## Crystals that contain chromium and their calculated shear modulus, elastic constant C33 and elastic constant C12

The table lists the shear modulus, elastic constant C33 and elastic constant C12 of 13 crystals that contain chromium, as calculated with PET-OMat-S in UPET 0.3.1.

```
crystal	structure	shear modulus (GPa)	C33 (GPa)	C12 (GPa)
CrFeB4	P-6m2	196.72	790.08	172
Cr2Mo2CN3	P3m1	205.60	736.98	160
TaNb2Cr3C6	P-6	103.13	550.63	240
Ta3Cr3N4	P4mm	138.68	464.32	249
Ta3VCrC5	R3m	169.45	445.02	170
Cr3Re	P4/mmm	123.56	440.46	175
Hf2Cr3N5	I4/mmm	116.48	416.74	119
NbCr2RuC2	P4mm	88.10	414.70	300
CrMoO6	P4/mmm	84.48	389.37	100
Cr3Fe3Ge2	P-6m2	58.29	264.65	108
CrIr3Si4	R3	47.27	253.01	98
CrH2	fluorite	26.89	211.09	138
CrCuAsI	R3m	17.64	70.65	34
```

- Where the shear modulus is higher, the elastic constant C33 is, as a rule, higher too.
- Against this trend, the elastic constant C33 of Ta3VCrC5 (445.02 GPa) is lower than that of TaNb2Cr3C6 (550.63 GPa), even though the shear modulus of Ta3VCrC5 (169.45 GPa) is higher than that of TaNb2Cr3C6 (103.13 GPa).
- The highest elastic constant C33 in the table is found for CrFeB4 (790.08 GPa), the lowest for CrCuAsI (70.65 GPa).